### Density of states near the Fermi level and mean nearest-neighbour distance of crystals of four elements

We list below the density of states near the Fermi level and mean nearest-neighbour distance of 17 crystals of four elements. None of these numbers is measured: all come from r2SCAN calculations run in the unnamed plane-wave code.

```
crystal	structure	DOS within 0.2 eV of the Fermi level (states/eV per atom)	mean nearest-neighbour distance (Å)
Ca2AgAuSb4	P-4m2	0.50	3.0167
CuAg3Au2Sn2	Pm	0.26	2.8509
ZrTaNbRu3	P4mm	0.87	2.7190
CaCdGeSe3	P-6	0.36	2.6812
AlInBiP	R3m	0.13	2.5953
Al3NiAgIr	P4mm	0.23	2.5629
AlNi2AgTe4	I-42m	0.67	2.5330
NbV2WSi4	Pmm2	0.52	2.5210
Zr6AlSnC2	Fm-3m	0.56	2.4574
Al4AsPS3	P-6m2	0.11	2.4120
Hf2TiNbC4	C2/m	0.21	2.2400
NbPb2BiO6	P4/mmm	0.18	2.2339
TiTaCN	Pmm2	0.64	2.1968
TiVSiC	R3m	0.79	2.1922
Hf2Nb2CN3	P4mm	0.33	2.1840
InB2SbP2	P3m1	0.09	2.1704
HfTiNbN3	I4mm	0.32	2.1406
```

The density of states near the Fermi level and the mean nearest-neighbour distance do not appear to be related in any clear way here. The density of states near the Fermi level ranges from 0.09 states/eV per atom for InB2SbP2 up to 0.87 states/eV per atom for ZrTaNbRu3.